**Films that contain magnesium: surface energy and mean nearest-neighbour distance**

Here we look at 13 films that contain magnesium. Their surface energy and mean nearest-neighbour distance were calculated with SevenNet-l3i5 in SevenNet 0.13.0 and are given in the table.

| crystal | crystal structure | film | surface energy (J/m²) | mean nearest-neighbour distance (Å) |
|---|---|---|---|---|
| BaMgC2O6(11-20) | R-3m | 10.1 Å | 0.71 | 1.5144 |
| Mg2ZnSnO4(110) | I4mm | 10.9 Å | -0.02 | 2.0316 |
| MgGa3Ni4(10-10) | R-3m | 3.6 Å | 1.18 | 2.3938 |
| SrMgO2(001) | Pnma | 5.4 Å | 0.99 | 2.0504 |
| MgHg2Te3(100) | I-4m2 | 4.6 Å | 0.11 | 2.7733 |
| MgZn2CdO4(010) | Amm2 | 3.9 Å | 2.30 | 1.9909 |
| MgSnN2(11-20) | R3m | 6.8 Å | 1.30 | 2.0307 |
| MgZr2O5(001) | Cmcm | 5.2 Å | 1.44 | 1.9618 |
| LiMg2Ag(110) | Heusler | 4.7 Å | 0.53 | 2.8396 |
| MgIr2Si(110) | Heusler | 8.4 Å | 1.08 | 2.4991 |
| Mg3SeO2(11-20) | P-3m1 | 9.9 Å | 0.19 | 2.1309 |
| MgBeO2(11-20) | P3m1 | 7.5 Å | 0.52 | 1.6820 |
| Mg4ZnO5(110) | I4/m | 14.2 Å | 1.46 | 2.0623 |

Knowing the mean nearest-neighbour distance of a crystal here tells us little about its surface energy. LiMg2Ag(110) has the largest mean nearest-neighbour distance here, 2.8396 Å, while BaMgC2O6(11-20) has the smallest mean nearest-neighbour distance, 1.5144 Å. With mean nearest-neighbour distances of 2.0316 Å and 2.0623 Å, Mg2ZnSnO4(110) and Mg4ZnO5(110) are nearly alike in this respect, yet the surface energy of Mg2ZnSnO4(110) is -0.02 J/m² and that of Mg4ZnO5(110) is 1.46 J/m².